Let's look at 16 crystals that contain nitrogen. We use MACE 0.3.16 with MACE-MPA-0+D3(BJ) to calculate their Debye temperature and bulk modulus, and the table sums them up.

\begin{tabular}{lrr}
\hline
crystal & elastic Debye temperature (K) & bulk modulus (GPa) \\
\hline
Sc3Ga5N8 (I-4m2) & 494.77 & 147.9 \\
Lu2AlGaIn2N6 (Pm) & 504.97 & 205.5 \\
Y2ScInN4 (R3m) & 589.10 & 173.3 \\
InSiCN (P3m1) & 539.82 & 168.3 \\
Y7AlN8 (Cm) & 431.55 & 115.7 \\
GaIn5N6 (P3m1) & 384.13 & 125.2 \\
GePbN2O (Cm) & 221.91 & 43.5 \\
In3AsPN (Cm) & 254.13 & 76.2 \\
HfGeN2O (Cm) & 348.85 & 83.6 \\
Ca2SiGeN4 (I-4) & 570.41 & 132.5 \\
Al4AsN3 (P-43m) & 527.79 & 161.6 \\
Sc5GaN6 (P-6m2) & 612.95 & 164.3 \\
Sc3AlN4 (Cmmm) & 924.10 & 237.3 \\
Li3NO4 (Pnma) & 646.14 & 65.9 \\
Mg2SiGeN4 (I-4) & 723.17 & 165.5 \\
Al3Ga5In2N10 (Pm) & 658.87 & 224.0 \\
\hline
\end{tabular}

- Debye temperature and bulk modulus tend to move together here: a higher Debye temperature usually comes with a higher bulk modulus.
- Compare Li3NO4 with Sc3Ga5N8. With 646.14 K against 494.77 K, Li3NO4 has the higher Debye temperature, yet its bulk modulus of 65.9 GPa comes out lower than the 147.9 GPa we find for Sc3Ga5N8.
- Sc3AlN4 has the highest Debye temperature in the table, 924.10 K, and GePbN2O has the lowest, 221.91 K.
- We get a mean Debye temperature of 655.23 K for the 4 crystals that contain scandium and 484.31 K for all the others.
- The Debye temperature doesn't separate Li3NO4 from Al3Ga5In2N10 (646.14 K against 658.87 K), but the bulk modulus does: 65.9 GPa against 224.0 GPa.